Films with (100) faces: band gap and ionisation energy

The table lists 14 films with (100) faces with their band gap and ionisation energy. We calculate all values with HSE06@PBE in GPAW. PBE provides the relaxed structures. The calculations here start from them.

```
crystal	crystal structure	film	band gap (eV)	ionisation energy (eV)
Al5As4P(100)	Imm2	6.0 Å	0.9	5.805
Ga2SeS2(100)	Imm2	3.7 Å	3.5	6.757
Si4GeSn(100)	Imm2	8.1 Å, H-capped	1.6	4.819
CsClO3(100)	Pmn2_1	9.8 Å	6.5	7.334
Al3AsP2(100)	I-4m2	3.9 Å	2.8	6.269
SrAgSeF(100)	P4/nmm	4.2 Å	1.9	5.097
LiBeAs(100)	P4/nmm	5.6 Å	1.1	4.587
Zn3SO2(100)	Imm2	7.0 Å	3.2	7.314
ZnSiO3(100)	C2/m	5.9 Å	4.9	8.589
Si2SO3(100)	–	8 Å, S at the surface	1.7	4.959
SrI2(100)	Pnma	18.9 Å	4.7	6.890
Al3Ga2As3P2(100)	Imm2	4.0 Å	2.6	6.066
Si3Ge(100)	P2/m	19.2 Å, H-capped	1.3	4.946
Bi2Se3(100)	Pnma	17.5 Å	1.5	5.718
```

As a rule, a larger band gap comes with a higher ionisation energy. The rule is a tendency, not a law. An exception is Si4GeSn(100) against Al5As4P(100). Its band gap is larger (1.6 eV against 0.9 eV), yet its ionisation energy is lower (4.819 eV against 5.805 eV). Si2SO3(100) and Bi2Se3(100) give one more counterexample. Here Si2SO3(100) has the larger band gap: 1.7 eV versus 1.5 eV. But the ionisation energy of Si2SO3(100) is 4.959 eV, and that value is lower than the 5.718 eV of Bi2Se3(100). CsClO3(100) has the largest band gap in the table, at 6.5 eV. Al5As4P(100) has the smallest, at 0.9 eV.